The table brings together 12 crystals of space group P3m1 that contain nitrogen and their mean nearest-neighbour distance, maximum zone-centre phonon frequency without LO shift and minimum optical phonon frequency, every figure the result of a calculation with PET-MAD-S 1.6, run in UPET.

\begin{tabular}{lrrr}
\hline
crystal & mean nearest-neighbour distance (Å) & max. phonon at Γ, no LO shift (cm⁻¹) & min. optical phonon at Γ (cm⁻¹) \\
\hline
YSc2In3N6 & 2.305 & 629 & 70.05 \\
AlGa2As2N & 2.197 & 575 & 59.17 \\
ZrCdN2 & 2.185 & 634 & 72.58 \\
Al4B2As5N & 2.173 & 784 & -343.75 \\
YScBN3 & 2.145 & 688 & -530.83 \\
AlGaAsN & 2.057 & 551 & 128.36 \\
W2MoN3 & 1.973 & 728 & 30.29 \\
AlGa4BiN6 & 1.965 & 731 & 37.72 \\
AlIn4BN6 & 1.938 & 1199 & -238.22 \\
Al3GaIn2N6 & 1.936 & 820 & 62.58 \\
Al3GaP2N6 & 1.862 & 708 & -419.33 \\
AlB3AsN3 & 1.708 & 1143 & -54.93 \\
\hline
\end{tabular}

The maximum zone-centre phonon frequency without LO shift spans the range from 551 cm⁻¹ for AlGaAsN to 1199 cm⁻¹ for AlIn4BN6. As a loose trend, the mean nearest-neighbour distance is smaller in those crystals whose maximum zone-centre phonon frequency without LO shift is higher. The comparison of ZrCdN2 with AlGaAsN goes against the trend. With 634 cm⁻¹ to 551 cm⁻¹, ZrCdN2 has the higher maximum zone-centre phonon frequency without LO shift, but with 2.185 Å to 2.057 Å, its mean nearest-neighbour distance is the larger of the two. The same thing happens with Al4B2As5N and Al3GaP2N6, whose maximum zone-centre phonon frequencies without LO shift are 784 cm⁻¹ and 708 cm⁻¹ respectively. Despite the higher maximum zone-centre phonon frequency without LO shift, Al4B2As5N ends up with a mean nearest-neighbour distance of 2.173 Å, which is larger than the 1.862 Å of Al3GaP2N6. A mean maximum zone-centre phonon frequency without LO shift of 954 cm⁻¹ for the 4 crystals that contain boron compares with 672 cm⁻¹ for all the others.

Some of the phonon frequencies in the table are listed as negative. These are imaginary frequencies, and they show that the structure is not stable as it stands. Calculations of this kind cannot tell us whether all of these crystals can actually be made, and some of them exist only on paper.